This table holds calculated band gap and mean nearest-neighbour distance for 10 crystals that contain tellurium. The method was PBE+D3(BJ), run in CP2K 2026.2. Mean atomic mass comes from the chemical formula alone. No calculation was needed for it.

```
crystal     structure  band gap (eV)  mean nearest-neighbour distance (Å)  mean atomic mass (u)
CaTe3          P4/mmm           0.00                               3.1424                 105.7
Bi2TeI           R-3m           0.00                               3.1165                 168.1
Bi5SbTe6         P3m1           0.00                               3.1074                 161.0
Cs5KTe2H2      I4/mmm           1.92                               3.0949                  96.1
Sb2TeSeS          R3m           0.43                               2.8779                  96.4
GaInTe3      P6_3/mmc           0.00                               2.8264                 113.5
Sn4Te2SeS5         Pm           0.00                               2.6902                  80.8
Zn3CdTe2S2       Cmm2           0.71                               2.4681                  78.5
Cu6TeSe3S2       P3m1           0.00                               2.3544                  67.5
BaSrMgTeO6      F-43m           1.59                               2.1650                  47.3
```

The largest mean nearest-neighbour distance belongs to CaTe3, with 3.1424 Å. The smallest mean nearest-neighbour distance belongs to BaSrMgTeO6, with 2.1650 Å. Crystals with a higher mean atomic mass tend to have a larger mean nearest-neighbour distance as well. The rule is not strict. Compare Bi5SbTe6 and CaTe3. Bi5SbTe6 has the higher mean atomic mass, 161.0 u against 105.7 u. But its mean nearest-neighbour distance, 3.1074 Å, is smaller than the 3.1424 Å of CaTe3. A calculation cannot show that a crystal can be made. Some of those listed exist only on paper.